Calculated formation energy and density of states near the Fermi level of crystals of space group Cmmm that contain phosphorus

Calculated values of formation energy and density of states near the Fermi level are reported here for 6 crystals of space group Cmmm that contain phosphorus. They were obtained with VASP at the PBE level. Unlike the other columns, the mean atomic mass is obtained from the formula alone and not from the calculations.

| crystal | formation energy (eV/atom) | DOS within 0.2 eV of the Fermi level (states/eV per atom) | mean atomic mass (u) |
|---|---|---|---|
| CrPS2O2 | -0.779 | 0.3 | 30 |
| TaNb3P4 | -0.586 | 0.7 | 73 |
| BiPSe2O2 | -0.435 | 0.3 | 72 |
| Mn2AlP2 | -0.031 | 0.7 | 40 |
| In4As3P | -0.026 | 0.6 | 89 |
| Ag2PbPBr | 0.059 | 0.3 | 107 |

Across the table, the formation energy is highest for Ag2PbPBr (0.059 eV/atom) and lowest for CrPS2O2 (-0.779 eV/atom). There is a broad tendency for the formation energy to increase with the mean atomic mass: entries with a higher mean atomic mass mostly show a higher formation energy. TaNb3P4 and Mn2AlP2 depart from this trend: TaNb3P4 has the higher mean atomic mass (73 u against 40 u), yet its formation energy is lower (-0.586 eV/atom against -0.031 eV/atom).